Table of elastic constant C11 and shear modulus for crystals of space group P2_13

This entry covers 10 crystals of space group P2_13. Their elastic constant C11 and shear modulus come from PBE calculations run in VASP 6.6.1.

```
crystal  C11 (GPa)  shear modulus (GPa)
PdSi           167                24.21
ZrTeO          144                37.18
Al2AsP         131                46.11
NiSi           216                46.50
ZrSO           199                52.26
HfSO           219                59.06
OsSi           249                78.41
RuSi           294               100.60
CoSi           368               117.04
FeSi           382               139.11
```

- The shear modulus mostly rises along with the elastic constant C11.
- PdSi does not fit this tendency. Its elastic constant C11 is higher than that of Al2AsP (167 GPa against 131 GPa), yet its shear modulus is lower (24.21 GPa against 46.11 GPa).
- Of all the crystals listed, FeSi comes out with the highest shear modulus (139.11 GPa), while PdSi has the lowest (24.21 GPa).
- The 6 crystals that contain silicon have a mean shear modulus of 84.31 GPa, the others one of 48.65 GPa.